The table lists the surface energy and mean nearest-neighbour distance of 7 films that contain gold, calculated with PBEsol in VASP.

| crystal | crystal structure | film | surface energy (J/m²) | mean nearest-neighbour distance (Å) |
|---|---|---|---|---|
| AgAuPt2(010) | C2/m | 4.2 Å | 1.89 | 2.692 |
| AgAu3Pd2(010) | C2/m | 12.8 Å | 1.56 | 2.773 |
| Ga2AuBi3(11-20) | P6/mmm | 5.4 Å | 0.36 | 2.794 |
| Cu3Au(11-20) | R-3m | 4.0 Å | 1.50 | 2.475 |
| AgAu2(11-20) | P-3m1 | 4.3 Å | 1.28 | 2.794 |
| InAu3(100) | Pmmn | 7.1 Å | 0.84 | 2.908 |
| AgAuSn(100) | I4mm | 7.3 Å | 0.84 | 2.786 |

Of all entries, InAu3(100) has the largest mean nearest-neighbour distance (2.908 Å). The smallest belongs to Cu3Au(11-20) (2.475 Å). As a rule, the mean nearest-neighbour distance is smaller for the crystals whose surface energy is higher. AgAu2(11-20) departs from the tendency relative to AgAuSn(100): a higher surface energy (1.28 J/m² against 0.84 J/m²) with a larger mean nearest-neighbour distance (2.794 Å against 2.786 Å).